On the effective hole mass, band gap and density of crystals that contain arsenic

The following table gathers calculated effective hole mass, band gap and density for 9 crystals that contain arsenic. The calculations were performed in the unnamed code at the r2SCAN+D3(BJ)-ATM level.

```
crystal	hole mass (mₑ)	band gap (eV)	density (g/cm³)
Al2In2SbAsP2 (Pmm2)	0.21	1.15	4.4
In4As3P (Cmm2)	0.07	0.37	5.4
Al6As5P (P31m)	0.35	2.14	3.5
Al2Ga4As3P3 (P1)	0.23	1.71	4.2
K4CdAsP (R3m)	2.18	1.11	2.4
Al3Sb2As (P3m1)	0.28	0.72	4.1
Al3As2P (Cmc2_1)	0.38	2.17	3.3
In4AsP3 (P3m1)	0.17	0.81	5.0
Ga3InAs4 (P-43m)	0.10	0.64	5.4
```

The band gap ranges from 0.37 eV for In4As3P to 2.17 eV for Al3As2P. On the whole, crystals with a larger band gap also have a larger effective hole mass, though the tendency is not without exceptions.

Compare Al2In2SbAsP2 with Al3Sb2As: the band gap is larger for Al2In2SbAsP2 (1.15 eV, against 0.72 eV), whereas the effective hole mass is smaller (0.21 mₑ, against 0.28 mₑ). Those crystals that contain aluminium, 5 in number, average 1.58 eV in band gap, whereas the rest average 0.73 eV.